A comparison of band gaps across crystals of space group Cm that contain arsenic

Here we consider 10 crystals of space group Cm that contain arsenic and report their band gaps, which were calculated at the WC level with GPAW 26.7.0. The structures used here had previously been relaxed with r2SCAN. The mean atomic mass is not a result of the calculations but follows directly from the chemical formula.

| crystal | band gap (eV) | mean atomic mass (u) |
|---|---|---|
| In3SbAs2 | 0.0 | 103 |
| In4B2As3P3 | 0.0 | 67 |
| WMoAsP3 | 0.0 | 75 |
| In6As5P | 0.0 | 91 |
| GaIn4BAs3P3 | 0.1 | 71 |
| AlGaInAs3 | 0.5 | 73 |
| Ga6As5P | 0.6 | 69 |
| GaAlAs2 | 1.1 | 62 |
| Al6As5P | 1.3 | 47 |
| Ga5AsP4 | 1.4 | 55 |

When one element is replaced by the next down its group of the periodic table, the band gap falls at each step: Al6As5P 1.3 eV, Ga6As5P 0.6 eV, In6As5P 0.0 eV. A higher mean atomic mass generally goes along with a smaller band gap in this set. Not every pair follows this pattern. Although AlGaInAs3 has a higher mean atomic mass than In4B2As3P3, 73 u versus 67 u, its band gap of 0.5 eV is larger than that of In4B2As3P3, which is 0.0 eV. For the 5 entries that contain indium, the mean band gap comes to 0.1 eV. The other entries average 0.9 eV.